This brief covers 10 crystals that contain hafnium. Their volume per atom, density of states near the Fermi level and density were calculated with PBEsol, run in VASP. The mean atomic mass column follows directly from each formula and was not calculated.

| crystal | structure | volume per atom (Å³) | DOS within 0.2 eV of the Fermi level (states/eV per atom) | density (g/cm³) | mean atomic mass (u) |
|---|---|---|---|---|---|
| Ca2Hf2SnCl5 | Immm | 23.19 | 0.32 | 5.250 | 73.31 |
| HfNbSi4 | Amm2 | 15.27 | 0.44 | 6.955 | 63.96 |
| Hf2Ti3N5 | C2/m | 10.20 | 0.40 | 9.289 | 57.06 |
| Zr2HfNbN4 | R3m | 11.34 | 0.37 | 9.329 | 63.73 |
| Sc2Hf3C4N | R3m | 12.09 | 0.27 | 9.442 | 68.74 |
| ZrHfTa2Si4 | Pmmm | 16.30 | 0.45 | 9.475 | 92.99 |
| Hf2Nb2CrN5 | I4/mmm | 10.54 | 0.44 | 10.473 | 66.48 |
| HfCoIr2Si4 | Pm | 14.22 | 0.37 | 10.720 | 91.78 |
| HfV2WN2 | P4mm | 11.49 | 0.54 | 11.852 | 82.04 |
| HfTaWC3 | P3m1 | 11.06 | 0.34 | 14.501 | 96.55 |

On the whole, the mean atomic mass rises with the density. Compare Zr2HfNbN4 with Ca2Hf2SnCl5: the density is 9.329 g/cm³ against 5.250 g/cm³, so higher for Zr2HfNbN4, while the mean atomic mass of Zr2HfNbN4 is lower, 63.73 u against 73.31 u. Volume per atom explains it: 23.19 Å³ for Ca2Hf2SnCl5 against 11.34 Å³ for Zr2HfNbN4. As density is mean atomic mass divided by that volume, this outweighs the heavier atoms of Ca2Hf2SnCl5.